The formation energy and density of crystals that contain bromine

We calculate the formation energy and density of 10 crystals that contain bromine with PET-OMAD-S in UPET, and the following table reports the results.

```
crystal        structure  formation energy (eV/atom)  density (g/cm³)
Cs3YBr6            Fm-3m                     -1.9509              3.6
Cu3AgBr4           Pm-3m                     -0.1681              6.5
Cs2Pb2BrCl5         Cmmm                     -1.5168              4.3
Tl2BrCl            Fd-3m                     -0.9193              6.5
CdBiS2Br            C2/m                     -0.6359              6.4
CsRbSnI5Br          Imm2                     -1.0971              4.7
SnPbPBr             P2/m                     -0.3569              6.6
CsK3Br4            Pm-3m                     -1.8264              3.0
Cs2InAgBr3Cl3       Cmmm                     -1.3098              4.5
K3Br2Cl             P3m1                     -1.8552              2.6
```

Crystals with a higher formation energy mostly have a higher density as well. One exception concerns Cu3AgBr4 and SnPbPBr: Cu3AgBr4 has the higher formation energy, -0.1681 eV/atom compared with -0.3569 eV/atom, but its density, 6.5 g/cm³, is lower than the 6.6 g/cm³ of SnPbPBr. If we separate the 5 crystals that contain caesium from the rest, their mean density is 4.0 g/cm³, against 5.7 g/cm³ for the remainder.